# Table of crystals of space group Cm with their computed band gap and formation energy

For 7 crystals of space group Cm we calculated the band gap and formation energy with PBEsol in Quantum ESPRESSO, and the table collects the results. We didn't compute the mean atomic mass. It is set by the formula of each crystal.

```
crystal        band gap (eV)  mean atomic mass (u)  formation energy (eV/atom)
Ni2Pt2SiGe               0.0                   101                       -0.46
Nb3VC2N2                 0.0                    48                       -0.77
Al3Ga3SbAs3P2            0.7                    58                       -0.33
Al6GaAs6P                1.3                    51                       -0.44
Y3Al2InN6                1.4                    43                       -1.20
YAl4GaN6                 2.7                    29                       -1.25
ScAlGaN3                 2.9                    31                       -1.23
```

As a rough pattern, crystals with a higher formation energy also tend to have a higher mean atomic mass, though not every pair follows it. Not every pair fits. For Al3Ga3SbAs3P2 the formation energy is -0.33 eV/atom and for Ni2Pt2SiGe it is -0.46 eV/atom, so Al3Ga3SbAs3P2 is ahead there. Its mean atomic mass, however, is lower: 58 u for Al3Ga3SbAs3P2, 101 u for Ni2Pt2SiGe. The formation energy is highest for Al3Ga3SbAs3P2 (-0.33 eV/atom) and lowest for YAl4GaN6 (-1.25 eV/atom). Keep in mind that PBEsol usually gives band gaps smaller than measured.